In this exercise we work with 6 crystals that contain phosphorus, whose mean nearest-neighbour distance, maximum zone-centre phonon frequency without LO shift and minimum direct gap were computed at the PBEsol level in GPAW.

```
crystal           mean nearest-neighbour distance (Å)  max. phonon at Γ, no LO shift (cm⁻¹)  minimum direct gap (eV)
Ba2PCl (R-3m)                                   3.197                                   223                     1.03
In6AsP5 (Cm)                                    2.547                                   334                     0.42
Ga4As3P (P-43m)                                 2.420                                   344                     0.68
Al4Sb3P (Pmm2)                                  2.524                                   395                     0.59
InPO4 (I4_1/amd)                                1.668                                  1036                     3.12
AlPO4 (I-4)                                     1.579                                  1087                     5.74
```

Reading down the column, Ba2PCl has the largest mean nearest-neighbour distance, 3.197 Å, and AlPO4 the smallest, 1.579 Å. As a rule, though not without exceptions, a larger mean nearest-neighbour distance goes with a lower maximum zone-centre phonon frequency without LO shift in this table. Al4Sb3P runs against this trend. Its mean nearest-neighbour distance is larger than that of Ga4As3P (2.524 Å against 2.420 Å), yet its maximum zone-centre phonon frequency without LO shift is higher (395 cm⁻¹ against 344 cm⁻¹).